# The band gap, electron affinity and ionisation energy of single layers

What follows is a table of 6 single layers. For each, the band gap, electron affinity and ionisation energy come from calculations with r2SCAN+rVV10, carried out in VASP 6.6.1. These calculations start from structures that had already been relaxed, using HSE06+D3 rather than the method applied here.

| crystal | band gap (eV) | electron affinity (eV) | ionisation energy (eV) |
|---|---|---|---|
| As2Te2S | 1.1 | 3.88 | 4.986 |
| AlIn2Se3 | 2.4 | 3.82 | 6.219 |
| MgPSe3 | 2.5 | 3.73 | 6.237 |
| YSiTe3 | 1.3 | 4.67 | 5.946 |
| ScSiTe3 | 0.9 | 4.73 | 5.621 |
| Al2Si4O11 | 5.1 | 2.20 | 7.274 |

No crystal here exceeds Al2Si4O11 in band gap, which reaches 5.1 eV, and none falls below ScSiTe3, at 0.9 eV. As a rule of thumb, the electron affinity runs against the band gap here. A crystal whose band gap is larger mostly has an electron affinity that is smaller. The tendency does not hold everywhere. Compared with As2Te2S, YSiTe3 has a larger band gap (1.3 eV against 1.1 eV) but a larger electron affinity (4.67 eV against 3.88 eV). On average, the band gap is 1.1 eV for the 3 crystals that contain tellurium and 3.3 eV for the remaining ones.